## Crystals that contain indium: elastic constant C11 and shear modulus

Calculations with PW91, performed in SIESTA, provide the elastic constant C11 and shear modulus of the 14 crystals that contain indium tabulated below.

| crystal | structure | C11 (GPa) | shear modulus (GPa) |
|---|---|---|---|
| Sc2InN3 | P-3m1 | 370.6 | 113.36 |
| AlInO3 | R-3c | 347.6 | 94.93 |
| Y2InN3 | P-3m1 | 300.3 | 85.53 |
| MgZnIn4O8 | F-43m | 190.8 | 56.14 |
| InP | wurtzite | 105.1 | 31.05 |
| LuAlIn2 | P4/mmm | 102.7 | 30.21 |
| Ba3In2Cl2O5 | I4/mmm | 117.8 | 29.34 |
| AlIn2SbP2 | I-4m2 | 104.5 | 28.64 |
| LuGaIn2 | P4/mmm | 93.8 | 24.76 |
| LuIn2Ge | P4/mmm | 93.6 | 22.79 |
| In2SbP | R3m | 77.8 | 22.63 |
| LuIn3 | Cu3Au type | 82.5 | 21.80 |
| Cs2NaInF6 | Fm-3m | 64.1 | 20.86 |
| ScIn3 | Cu3Au type | 85.8 | 20.84 |

- Ordering the crystals by elastic constant C11 shows that the shear modulus mostly follows. Those with a higher elastic constant C11 usually have a higher shear modulus.
- Against this tendency, ScIn3 has a higher elastic constant C11 than In2SbP (85.8 GPa and 77.8 GPa) but a lower shear modulus (20.84 GPa and 22.63 GPa).
- The highest shear modulus in the table belongs to Sc2InN3 (113.36 GPa), whereas the lowest shear modulus is found for ScIn3 (20.84 GPa).